For 9 crystals of space group P-3m1 that contain selenium I calculated the formation energy, density of states near the Fermi level and volume per atom with PBE+D3(BJ), using VASP 6.6.1. The results are in the table.

```
crystal     formation energy (eV/atom)  DOS within 0.2 eV of the Fermi level (states/eV per atom)  volume per atom (Å³)
ReTeSe                          0.0705                                                      0.759                  21.4
V2Se2S                         -0.3904                                                      0.662                  22.7
V3Se2S4                        -0.8847                                                      0.633                  17.0
GaCuTeSe                       -0.0360                                                      0.620                  24.6
Cu2Sb2Se5                      -0.1459                                                      0.617                  21.3
VPtSe4                         -0.4772                                                      0.436                  20.0
Ti3Se4S2                       -1.2191                                                      0.294                  19.7
Zn2Ga2Se5                      -0.4358                                                      0.261                  20.1
TaSn2Se2S4                     -0.6074                                                      0.252                  22.2
```

Sorting by volume per atom roughly sorts by formation energy too, since larger volumes per atom tend to come with higher formation energies. One pair that does not fit is V2Se2S (volume per atom 22.7 Å³, formation energy -0.3904 eV/atom) and ReTeSe (volume per atom 21.4 Å³, formation energy 0.0705 eV/atom). The volume per atom of V2Se2S is larger, and still its formation energy is lower. I see the same break in the pattern for TaSn2Se2S4 compared with Cu2Sb2Se5. TaSn2Se2S4 has a larger volume per atom, 22.2 Å³ to 21.3 Å³, while its formation energy (-0.6074 eV/atom) is lower than that of Cu2Sb2Se5 (-0.1459 eV/atom).